### Results on substitution energy, change in volume per atom and maximum gap near the Fermi level for fluorine-doped crystals that contain oxygen

Listed below are the substitution energy, change in volume per atom and maximum gap near the Fermi level of 18 fluorine-doped crystals that contain oxygen. All values are calculated, with r2SCAN as the method and the unnamed code as the program.

```
crystal    crystal structure                     defect  substitution energy (eV)  change in volume (%)  max. gap near the Fermi level (eV)
WO3                  P-42_1m  F-doped, cell of 32 atoms                      -0.8                -0.307                               1.224
Cu2GeO4             I4_1/amd  F-doped, cell of 28 atoms                      -0.4                 1.127                               0.745
MgZn6CdO8                 Cm  F-doped, cell of 32 atoms                       0.0                 2.044                               1.205
NaLiNb2O6                 R3  F-doped, cell of 40 atoms                       0.1                 0.474                               3.120
InCu7O4                 C2/m  F-doped, cell of 24 atoms                       0.1                -1.406                               0.252
TiNiO3                   R-3  F-doped, cell of 40 atoms                       0.2                 0.718                               1.933
GaInO3                    Cm  F-doped, cell of 30 atoms                       0.2                 3.540                               1.702
Zn2BiSbO6                R-3  F-doped, cell of 30 atoms                       0.3                 2.259                               1.736
MgSb2O6             P4_2/mnm  F-doped, cell of 36 atoms                       0.4                 2.212                               1.731
Zr2HfTiO8                 P2  F-doped, cell of 48 atoms                       0.4                 0.763                               3.342
Ga3InO6                   Cm  F-doped, cell of 30 atoms                       0.6                 2.136                               2.307
La2O3                  P-3m1  F-doped, cell of 30 atoms                       0.9                 0.399                               4.254
GeO2                P4_2/mnm  F-doped, cell of 24 atoms                       1.4                 3.870                               1.853
ThO2                fluorite  F-doped, cell of 24 atoms                       1.6                 0.671                               4.691
YPO4                I4_1/amd  F-doped, cell of 36 atoms                       2.1                 1.863                               2.182
HfO2                  Pca2_1  F-doped, cell of 24 atoms                       2.4                 1.028                               4.839
KClO3                 P2_1/m  F-doped, cell of 40 atoms                       3.5                 0.443                               2.464
SiO2                  P6_322  F-doped, cell of 36 atoms                       4.3                 1.776                               5.404
```

Within this set of crystals, the maximum gap near the Fermi level gives no reliable indication of the change in volume per atom. Of the crystals in the table, F-doped GeO2 has the largest change in volume per atom, at 3.870 %, and F-doped InCu7O4 the smallest, at -1.406 %.

All defects considered are neutral. Their energies are given for atoms exchanged with the pure elements.